# Calculated maximum gap near the Fermi level and distance to the site's neighbours of point defects in crystals that contain oxygen

Calculations with CP2K 2026.2 at the LDA level yielded the maximum gap near the Fermi level and distance to the site's neighbours reported below for 12 point defects in crystals that contain oxygen.

| crystal | crystal structure | defect | max. gap near the Fermi level (eV) | mean distance to neighbours (Å) |
|---|---|---|---|---|
| Al2O3 | R-3c | 16.7% Br | 2.482 | 2.687 |
| Bi2S2O | – | 12.5% P, sheet | 0.598 | 2.548 |
| ZrO2 | P4_2/nmc | La-doped, cell of 24 atoms | 3.971 | 2.375 |
| AlInCdO4 | R3m | 6.25% Cl, +1.5% biaxial strain in the (0001) plane | 0.547 | 2.258 |
| BiIO | P4/nmm | Sn-doped, cell of 24 atoms | 0.559 | 2.195 |
| CaZn3O4 | R3m | 25% F | 0.548 | 2.135 |
| CdO | zinc blende | 25% Y | 0.869 | 2.129 |
| GeSnO4 | P-42_1m | In-doped, cell of 24 atoms | 1.351 | 2.101 |
| Si3GeO8 | Cmmm | 8.33% Sb | 2.538 | 2.029 |
| GeO2 | rutile | 25% Se | 1.567 | 1.995 |
| NaNO3 | R-3c | 16.7% F | 2.319 | 1.981 |
| SnO2 | I4_1/amd | Ti-doped, cell of 30 atoms | 2.077 | 1.960 |

The largest distance to the site's neighbours in the table is found for Al2O3 with 16.7% Br, at 2.687 Å, and the smallest for Ti-doped SnO2, at 1.960 Å. Comparing the maximum gap near the Fermi level with the distance to the site's neighbours, we find no clear trend in this table. Averaged over the 3 crystals that contain germanium, the distance to the site's neighbours is 2.042 Å, compared with 2.252 Å for the others.